For 20 crystals of space group P31m that contain selenium, the band gap and formation energy were calculated with PBEsol. The calculations were performed with GPAW, and the results are collected in the table. Unlike the other columns, the mean atomic mass is not obtained from the calculations but from the formula of each crystal.

| crystal | band gap (eV) | mean atomic mass (u) | formation energy (eV/atom) |
|---|---|---|---|
| Hg3Pb3TeSe2S3 | 0.39 | 133.76 | -0.20 |
| Pt3TeSe5 | 0.00 | 123.08 | -0.40 |
| Pd3TeSe5 | 0.00 | 93.52 | -0.34 |
| Mg6Te5Se | 2.29 | 71.90 | -0.88 |
| Zn3Hg3TeSe2S3 | 0.21 | 98.30 | -0.42 |
| Zn3SeS2 | 1.73 | 56.54 | -0.77 |
| Cd6Se5S | 0.60 | 91.78 | -0.58 |
| Cd3Hg3Te2SeS3 | 0.00 | 114.11 | -0.32 |
| Cd3Hg3TeSe2S3 | 0.00 | 110.06 | -0.36 |
| Cd3SeS2 | 0.81 | 80.05 | -0.61 |
| Zn6Cd6TeSe2S9 | 0.95 | 68.37 | -0.65 |
| Mg3Zn6Cd3Se11S | 0.90 | 70.97 | -0.76 |
| Mg6TeSe5 | 2.41 | 55.69 | -1.15 |
| Hg6Te3SeS2 | 0.00 | 144.12 | -0.16 |
| Pb3SeS2 | 1.08 | 127.45 | -0.42 |
| Cd6SeS5 | 0.96 | 76.14 | -0.63 |
| GaIn2Cu3Se3S3 | 0.00 | 68.59 | -0.40 |
| Ga2InCu3Se3S3 | 0.00 | 64.83 | -0.41 |
| Pb6Te3SeS2 | 0.91 | 147.42 | -0.26 |
| Zn2Cd2TeSe2S | 0.79 | 84.15 | -0.55 |

Mg3Zn6Cd3Se11S and Pb6Te3SeS2 have nearly the same band gap (0.90 eV and 0.91 eV), but their formation energies differ clearly (-0.76 eV/atom and -0.26 eV/atom). Where the band gap is larger, the formation energy is mostly lower. Counter to this tendency, the formation energy of Pb6Te3SeS2 (-0.26 eV/atom) is higher than that of Zn3Hg3TeSe2S3 (-0.42 eV/atom), even though the band gap of Pb6Te3SeS2 is larger (0.91 eV vs 0.21 eV). Among the crystals in the table, 3 contain magnesium. Their mean band gap is 1.87 eV, while that of the others is 0.50 eV.